## The volume per atom, band gap and density of crystals that contain cadmium

The following table gathers calculated volume per atom, band gap and density for 8 crystals that contain cadmium. The calculations were performed in VASP 6.6.1 at the SCAN+rVV10 level. The mean atomic mass is not a result of the calculations but follows directly from the chemical formula.

| crystal | volume per atom (Å³) | band gap (eV) | density (g/cm³) | mean atomic mass (u) |
|---|---|---|---|---|
| CdPbS2 (P4/mmm) | 23.144 | 0.0 | 6.883 | 95.93 |
| CdHg2C3N6 (C2/m) | 13.651 | 1.2 | 6.423 | 52.81 |
| CdSe (NiAs type) | 22.988 | 0.4 | 6.912 | 95.69 |
| CdCN2 (R-3m) | 13.068 | 2.7 | 4.843 | 38.11 |
| CdS (P3_221) | 21.398 | 1.4 | 5.606 | 72.23 |
| CdAg2SnTe4 (I-42m) | 32.941 | 0.0 | 6.032 | 119.66 |
| CdS (rock salt) | 20.033 | 0.6 | 5.988 | 72.23 |
| Cd6Mo (Fm-3m) | 20.945 | 0.0 | 8.726 | 110.06 |

The volume per atom ranges from 13.068 Å³ for CdCN2 to 32.941 Å³ for CdAg2SnTe4. In most cases, the crystal with the higher mean atomic mass of a given pair is also the one with the larger volume per atom. The tendency does not hold for Cd6Mo and CdSe. Although the mean atomic mass of Cd6Mo is higher (110.06 u as against 95.69 u), its volume per atom of 20.945 Å³ is smaller than the 22.988 Å³ of CdSe.